## Calculated mean nearest-neighbour distance, minimum direct gap and density for crystals of space group Cm that contain oxygen

Calculated with r2SCAN+D3(BJ) in the unnamed plane-wave code: mean nearest-neighbour distance, minimum direct gap and density of 7 crystals of space group Cm that contain oxygen. The formula alone gives the mean atomic mass. It is not an output of the calculations.

```
crystal    mean nearest-neighbour distance (Å)  mean atomic mass (u)  minimum direct gap (eV)  density (g/cm³)
NaZr2HO5                                 1.812                  31.8                     3.75             4.15
WMoO4                                    2.017                  57.3                     1.59             8.41
NaTi2HO5                                 1.702                  22.2                     0.68             3.31
Ga2SiGeO7                                1.709                  32.0                     3.65             4.87
NaHf2HO5                                 1.803                  51.2                     3.49             6.79
AlGaO3                                   1.817                  28.9                     4.20             4.88
ScAlIn2O6                                1.974                  39.8                     3.17             5.65
```

Crystals with a higher density mostly have a higher mean atomic mass as well. AlGaO3 and NaZr2HO5 go against this. AlGaO3 has the higher density (4.88 g/cm³ against 4.15 g/cm³), yet its mean atomic mass is lower: 28.9 u against 31.8 u. More room per atom explains why NaZr2HO5 falls below AlGaO3 in density. The volume per atom is 12.73 Å³ for NaZr2HO5 and 9.85 Å³ for AlGaO3. With density equal to mean atomic mass over volume per atom, this outweighs the heavier atoms of NaZr2HO5. Only one element changes in the series NaTi2HO5 3.31 g/cm³, NaZr2HO5 4.15 g/cm³, NaHf2HO5 6.79 g/cm³. The density rises at every step down the group. WMoO4 has the highest density in the table, 8.41 g/cm³. NaTi2HO5 has the lowest, 3.31 g/cm³.

Some of these crystals exist only on paper. Calculations like these cannot tell which of them can be made.